Crystals that contain silver: volume per atom and density

Listed below are 11 crystals that contain silver. Their volume per atom and density were calculated in the unnamed plane-wave code with r2SCAN. Mean atomic mass comes from the formula alone.

```
crystal       structure  mean atomic mass (u)  volume per atom (Å³)  density (g/cm³)
MnAg2N2           P-3m1                  59.7                  11.9              8.3
CuAg7             Fm-3m                 102.3                  16.6             10.2
AgAu7             Fm-3m                 185.8                  17.5             17.6
Ag4TeSe5           I4/m                  95.4                  21.8              7.3
InAgO              C2/m                  79.6                  19.6              6.7
Sc2CuAgS4         I-42m                  48.7                  22.3              3.6
Cu2Ag10Sn3Sb         Pm                 105.2                  18.2              9.6
LiAg2Sn          P4/mmm                  85.3                  18.2              7.8
Ag3Rh             P-6m2                 106.6                  16.3             10.9
CoNi3Cu8Ag4        P3m1                  73.4                  12.9              9.5
Li2In5Ag         I4/mmm                  87.0                  21.4              6.8
```

Crystals with a larger volume per atom mostly have a lower density. An exception is AgAu7: its volume per atom is larger than that of MnAg2N2 (17.5 Å³ against 11.9 Å³), yet its density is higher (17.6 g/cm³ against 8.3 g/cm³). The mean atomic mass explains the higher density of AgAu7 relative to MnAg2N2: 185.8 u versus 59.7 u, enough to outweigh its larger volume per atom. The largest volume per atom belongs to Sc2CuAgS4 at 22.3 Å³, the smallest volume per atom to MnAg2N2 at 11.9 Å³.